Listed below are 16 crystals that contain zirconium together with their refractive index, maximum zone-centre phonon frequency without LO shift and band gap, each obtained from a PBE calculation in VASP.

| crystal | long-wavelength refractive index | max. phonon at Γ, no LO shift (cm⁻¹) | band gap (eV) |
|---|---|---|---|
| ZrSi3O8 (P3) | 1.516 | 1189.73 | 5.094 |
| Mg2ZrTiO6 (Amm2) | 1.949 | 865.42 | 3.048 |
| ZrSiO4 (I4_1/amd) | 2.040 | 971.59 | 4.591 |
| Ca2ZrTiO6 (Amm2) | 2.083 | 794.75 | 3.000 |
| BaSrZr2O6 (Amm2) | 2.173 | 724.91 | 3.219 |
| ZrSnO4 (Cmmm) | 2.177 | 721.99 | 2.011 |
| NaZr2BiO6 (P4mm) | 2.205 | 758.47 | 2.784 |
| ZrO2 (Pbcn) | 2.254 | 742.00 | 4.229 |
| ZrO2 (Pca2_1) | 2.336 | 697.73 | 3.839 |
| ZrHfSiO6 (P3m1) | 2.351 | 755.23 | 2.479 |
| Zr2HfTiO8 (I-42m) | 2.364 | 723.56 | 3.377 |
| PbZrO3 (P4mm) | 2.453 | 535.74 | 2.227 |
| ZrTiO4 (P-42_1m) | 2.514 | 760.08 | 2.264 |
| ZrTiO4 (Cmmm) | 2.538 | 761.28 | 2.071 |
| Ce2ZrO6 (Immm) | 2.706 | 567.95 | 1.907 |
| Li2ZrN2 (P-3m1) | 2.764 | 617.16 | 1.710 |

On balance, a higher refractive index goes with a lower maximum zone-centre phonon frequency without LO shift in this set. ZrTiO4 (Cmmm) and ZrSnO4 illustrate an exception: the refractive index of ZrTiO4 (Cmmm) (2.538) is higher than that of ZrSnO4 (2.177), but the maximum zone-centre phonon frequency without LO shift of ZrTiO4 (Cmmm) (761.28 cm⁻¹) is higher than that of ZrSnO4 (721.99 cm⁻¹). Likewise, ZrTiO4 (P-42_1m) has a higher refractive index than BaSrZr2O6 (2.514 and 2.173 respectively), whereas its maximum zone-centre phonon frequency without LO shift, at 760.08 cm⁻¹, is higher than that of BaSrZr2O6, at 724.91 cm⁻¹. Splitting the table, the 3 entries that contain silicon average 972.18 cm⁻¹ in maximum zone-centre phonon frequency without LO shift, compared with 713.16 cm⁻¹ for the others. The maximum zone-centre phonon frequency without LO shift ranges from 535.74 cm⁻¹ for PbZrO3 up to 1189.73 cm⁻¹ for ZrSi3O8.